**Computed mean nearest-neighbour distance and degree of spin polarisation near the Fermi level across crystals that contain barium**

We report the mean nearest-neighbour distance and degree of spin polarisation near the Fermi level of 15 crystals that contain barium. The values were obtained from PBEsol calculations in VASP 6.6.1.

| crystal | mean nearest-neighbour distance (Å) | degree of spin polarisation (%) |
|---|---|---|
| Ba2CeCrS6 (P4/mmm) | 2.6023 | 49 |
| PaBaO3 (cubic perovskite) | 2.4040 | 84 |
| Ba2MnHgO4 (P4/mmm) | 2.2431 | 73 |
| BaVSO2 (P4/mmm) | 2.2423 | 19 |
| Ba2TiReO6 (Fm-3m) | 2.1577 | 11 |
| Ba2NbVO6 (P4/mmm) | 2.1538 | 39 |
| Ba2TaVO6 (P4/mmm) | 2.1503 | 55 |
| Ba2FeWO6 (Fm-3m) | 2.1381 | 100 |
| BaCrO3 (cubic perovskite) | 2.1029 | 93 |
| BaFeO3 (P6_3/mmc) | 2.0678 | 100 |
| Ba2VPN4 (P4mm) | 2.0490 | 1 |
| BaYCrCuO5 (P4mm) | 2.0484 | 79 |
| BaCaCr2O6 (P4/mmm) | 2.0414 | 84 |
| BaHfTi2O6 (R32) | 2.0226 | 36 |
| BaNi3O4 (Cmmm) | 1.9677 | 54 |

The degree of spin polarisation near the Fermi level does not follow the mean nearest-neighbour distance in any clear way here. Despite a similar mean nearest-neighbour distance, 2.0414 Å for BaCaCr2O6 and 2.0226 Å for BaHfTi2O6, the two crystals differ clearly in degree of spin polarisation near the Fermi level: 84 % against 36 %.

Whether all of these crystals can be made is not settled by such calculations. Some of them exist only on paper.